**Calculated mean nearest-neighbour distance and band gap for single layers**

Here are 13 single layers. The mean nearest-neighbour distance and band gap in each row come from PBE calculations run in CP2K.

```
crystal,mean nearest-neighbour distance (Å),band gap (eV)
HfSnS4,2.57,0.261
WO2,2.04,1.378
CdSnCl6,2.53,2.706
Fe4SeS3,2.19,0.000
ZrMo2Se6,2.59,0.000
TaSnSe4,2.63,0.000
WPCl,2.47,0.785
ZnAl2S4,2.27,1.586
SrCaCd2Br8,2.86,3.233
HgSnSe2,2.86,0.000
InBi2SbS6,2.70,1.045
Ta2Se3S,2.53,0.000
ScAlO3,1.91,2.244
```

Of the crystals here, 5 contain selenium. The band gap averages 0.000 eV among them and 1.655 eV among the rest. No clear link between the band gap and the mean nearest-neighbour distance shows up in these rows.